Here are the calculated bulk modulus and elastic constant C44 of 9 crystals that contain yttrium. Method: PET-MAD-S 1.6, run in UPET.

| crystal | structure | bulk modulus (GPa) | C44 (GPa) |
|---|---|---|---|
| YSc2In2N5 | R3m | 181 | 89.7 |
| YIn4N5 | R-3m | 179 | 86.5 |
| Y2Sc4InN7 | R3m | 175 | 118.9 |
| Y2GaInN4 | P4/mmm | 163 | 106.3 |
| Y2ScAlGa4N8 | P3m1 | 151 | 9.0 |
| Y4PS3 | Pm-3m | 91 | 25.9 |
| YMgScOs | F-43m | 88 | 25.7 |
| Ca2Y2P2C | P-6m2 | 63 | 20.1 |
| KYCdN2 | P-4m2 | 43 | 5.3 |

In most cases, the crystal with the higher bulk modulus also has the higher elastic constant C44. Compare YSc2In2N5 and Y2Sc4InN7. YSc2In2N5 has a higher bulk modulus (181 GPa, against 175 GPa for Y2Sc4InN7), but a lower elastic constant C44 (89.7 GPa, against 118.9 GPa). Across the table, the bulk modulus ranges from 43 GPa for KYCdN2 to 181 GPa for YSc2In2N5. For the 4 crystals that contain indium, the bulk modulus averages 174 GPa. The remaining crystals average 87 GPa.